# Calculated band gap and volume per atom of crystals that contain phosphorus

We calculated the band gap and volume per atom of 7 crystals that contain phosphorus with r2SCAN+rVV10 in the unnamed code. The table collects the results.

| crystal | band gap (eV) | volume per atom (Å³) |
|---|---|---|
| GePS3 (Pc) | 2.35 | 22.81 |
| Al2PBrCl2 (P2/m) | 2.26 | 26.34 |
| Nb3AsP2 (C2) | 0.00 | 16.39 |
| Al2In4Sb5P (P3m1) | 0.00 | 31.18 |
| Li2BiPO6 (R3) | 1.97 | 9.98 |
| AlGaAsP (Pmm2) | 1.74 | 21.39 |
| V3Ga3P8 (P-6) | 0.00 | 20.26 |

In this set, the band gap does not follow the volume per atom in any clear way.